Crystals that contain zinc: Young's modulus and transverse speed of sound

We calculated the Young's modulus and transverse speed of sound of 9 crystals that contain zinc with PBE, using Quantum ESPRESSO, and collected the results in the table.

| crystal | Young's modulus (GPa) | transverse speed of sound (km/s) |
|---|---|---|
| MgZnW2O8 (P2) | 139.2 | 2.71 |
| ZnCd3O4 (P-43m) | 61.1 | 1.88 |
| Zn2CdHgSe4 (P-42m) | 51.8 | 1.82 |
| Sc2ZnN2F2 (F-43m) | 99.5 | 3.09 |
| ScZnAlPd (F-43m) | 92.5 | 2.34 |
| ZnCd2Te3 (P3m1) | 40.3 | 1.67 |
| ZnCdO2 (P-4m2) | 73.0 | 2.09 |
| ZnSiN2 (R3m) | 229.2 | 4.39 |
| ZnGaInTe4 (I-4) | 40.2 | 1.72 |

The transverse speed of sound ranges from 1.67 km/s for ZnCd2Te3 up to 4.39 km/s for ZnSiN2. There is a clear tendency in the table. Crystals whose transverse speed of sound is higher usually have a Young's modulus that is higher. Not every pair follows this. For Sc2ZnN2F2 and MgZnW2O8 the transverse speed of sound is 3.09 km/s and 2.71 km/s, and the Young's modulus is 99.5 GPa and 139.2 GPa, so Sc2ZnN2F2 has the higher transverse speed of sound but the lower Young's modulus. Take the 4 crystals that contain cadmium. Their mean transverse speed of sound is 1.86 km/s, against 2.85 km/s for the others.